**Computed mean nearest-neighbour distance and density across crystals of the Cu3Au type**

For 20 crystals of the Cu3Au type, the table gives mean nearest-neighbour distance and density. The values come from PET-OMat-S calculations that I run in UPET. The mean atomic mass is taken from the formula, not from the calculations.

| crystal | mean nearest-neighbour distance (Å) | density (g/cm³) | mean atomic mass (u) |
|---|---|---|---|
| TaCo3 | 2.5707 | 12.36 | 89.44 |
| GaFe3 | 2.5845 | 8.07 | 59.31 |
| IrRu3 | 2.7028 | 14.73 | 123.86 |
| PtRh3 | 2.7313 | 14.52 | 125.95 |
| TiIr3 | 2.7401 | 17.82 | 156.13 |
| VPt3 | 2.7697 | 17.58 | 159.05 |
| Pt3Rh | 2.7812 | 18.78 | 172.04 |
| Pt3Ir | 2.7898 | 21.02 | 194.37 |
| LiAu3 | 2.8691 | 14.86 | 149.46 |
| Ag3Au | 2.9316 | 12.13 | 130.15 |
| TaAg3 | 2.9517 | 11.52 | 126.14 |
| Ta3Sn | 2.9893 | 14.54 | 165.39 |
| LuGa3 | 2.9902 | 8.44 | 96.03 |
| Ga3Ge | 3.0013 | 6.12 | 70.45 |
| NbCd3 | 3.0515 | 8.89 | 107.53 |
| CeAl3 | 3.0717 | 4.48 | 55.27 |
| Zr3Cd | 3.1510 | 7.25 | 96.52 |
| MgZr3 | 3.1643 | 5.52 | 74.49 |
| CuSn3 | 3.2304 | 7.31 | 104.92 |
| Li3La | 3.3686 | 2.45 | 39.93 |

Crystals with a larger mean nearest-neighbour distance mostly have a lower density, though not without exception. Pt3Ir and TaCo3 go against this: Pt3Ir has the larger mean nearest-neighbour distance (2.7898 Å against 2.5707 Å), yet its density is higher, 21.02 g/cm³ against 12.36 g/cm³. I find the same kind of exception when I compare LiAu3 with GaFe3. With 2.8691 Å against 2.5845 Å, LiAu3 has the larger mean nearest-neighbour distance, and still its density is higher: 14.86 g/cm³, where GaFe3 gives 8.07 g/cm³.